We computed the ionisation energy, band gap and electron affinity of 14 films with (001) faces with PBEsol in CP2K. The values are listed below. The geometries entering these calculations come from a prior relaxation with r2SCAN.

```
crystal	crystal structure	film	ionisation energy (eV)	band gap (eV)	electron affinity (eV)
Hf2N2O(001)	C2/c	9.6 Å	2.61	0.78	1.8
Li4PH(001)	I4_1/a	6.0 Å	3.40	1.54	1.9
SiGe2(001)	C2/c	9.7 Å, H-capped	4.13	0.90	3.2
HfO2(001)	P4_2/mnm	4.8 Å	4.79	2.69	2.1
MgHf2O5(001)	Cmcm	15.5 Å	5.45	3.74	1.7
SrZrO3(001)	Pnma	11.5 Å	5.77	3.76	2.0
LuAgSe2(001)	P2_12_12_1	13.4 Å	5.84	1.30	4.5
AuO(001)	C2/c	5.1 Å	6.20	0.20	6.0
ScNbO4(001)	P2/c	10.1 Å	6.85	3.03	3.8
NbAlO4(001)	C2/m	6.2 Å	6.89	3.63	3.3
NbNiO4(001)	P2/c	9.9 Å	7.22	0.26	7.0
YNbO4(001)	P2/c	10.5 Å	7.34	3.50	3.8
CaMoO4(001)	I4_1/a	8.5 Å	7.59	3.32	4.3
SiO2(001)	C2/c	3.4 Å	8.43	4.78	3.7
```

The electron affinity ranges from 1.7 eV for MgHf2O5(001) to 7.0 eV for NbNiO4(001). Looking down the table, one sees that the ionisation energy mostly follows the electron affinity: crystals with a larger electron affinity usually have a higher ionisation energy. AuO(001) is an exception to this trend: its electron affinity is larger than that of SiO2(001) (6.0 eV against 3.7 eV), yet its ionisation energy is lower (6.20 eV against 8.43 eV).